The following 6 films with (110) faces that contain sulfur were calculated with PBE in GPAW 26.7.0 with local orbitals, and the table gives their electron affinity, surface energy, minimum direct gap and ionisation energy.

| crystal | crystal structure | film | electron affinity (eV) | surface energy (J/m²) | minimum direct gap (eV) | ionisation energy (eV) |
|---|---|---|---|---|---|---|
| AlCuS2(110) | I-42d | 3.8 Å | 2.93 | 0.46 | 2.937 | 5.7 |
| MgSnPb4S6(110) | P2/m | 7.2 Å | 3.61 | 0.43 | 1.502 | 5.0 |
| CuInS2(110) | I-42d | 5.9 Å | 4.12 | 0.49 | 0.933 | 5.1 |
| CdS(110) | zinc blende | 8.4 Å | 4.38 | 0.42 | 1.692 | 6.1 |
| Sn2TeS3(110) | Imm2 | 10.9 Å | 5.17 | 0.28 | 0.241 | 5.3 |
| TiSnS4(110) | Imma | 10.2 Å | 5.38 | 0.28 | 0.812 | 6.2 |

- Averaged over the 3 crystals that contain tin, the surface energy is 0.33 J/m², against 0.46 J/m² for the remaining crystals.
- Crystals with a higher surface energy tend to have a smaller electron affinity, though not in every case.
- A counterexample is CuInS2(110) against AlCuS2(110): its surface energy is higher (0.49 J/m² against 0.46 J/m²), but its electron affinity of 4.12 eV is larger than the 2.93 eV of AlCuS2(110).